This table gives calculated mean nearest-neighbour distance, formation energy and density for 12 crystals that contain silicon. The method is PBE, and the calculations were done in VASP. Unlike the other columns, the mean atomic mass needs no calculation. The formula fixes it. With PBE, volumes are usually a little too large, which makes densities a little too low.

| crystal | structure | mean atomic mass (u) | mean nearest-neighbour distance (Å) | formation energy (eV/atom) | density (g/cm³) |
|---|---|---|---|---|---|
| Zr2SiGeO8 | I-4 | 34.3 | 1.8009 | −2.80 | 5.5 |
| Au7SiGe | P3m1 | 164.4 | 2.7062 | 0.09 | 15.2 |
| TiSiO4 | C222_1 | 23.3 | 1.6895 | −2.91 | 2.0 |
| NiPtRuSi6 | P3m1 | 58.2 | 2.4006 | −0.37 | 6.4 |
| SiGe3C2S2O2 | P1 | 36.6 | 1.8734 | −0.35 | 3.5 |
| Si8Ge3Sn | P3m1 | 46.8 | 2.4111 | 0.07 | 3.5 |
| Si3C5 | P3m1 | 18.0 | 1.7733 | 0.22 | 3.2 |
| Pd2Pt2Si3Ge | Pm | 95.0 | 2.4506 | −0.56 | 10.1 |
| CeSiO4 | I4_1/amd | 38.7 | 1.7611 | −3.11 | 4.9 |
| Ni3PtSi8 | R-3m | 49.7 | 2.3581 | −0.35 | 5.8 |
| SiGe7 | Pmm2 | 67.1 | 2.4591 | 0.01 | 4.8 |
| CoNi3Si2 | P-3m1 | 48.5 | 2.3334 | −0.48 | 7.4 |

Crystals with a higher mean atomic mass tend to have a larger mean nearest-neighbour distance as well. Not every crystal fits. CeSiO4 has the higher mean atomic mass (38.7 u, against 34.3 u for Zr2SiGeO8) but the smaller mean nearest-neighbour distance (1.7611 Å, against 1.8009 Å). Au7SiGe has the largest mean nearest-neighbour distance in the table, 2.7062 Å. The smallest mean nearest-neighbour distance belongs to TiSiO4, at 1.6895 Å.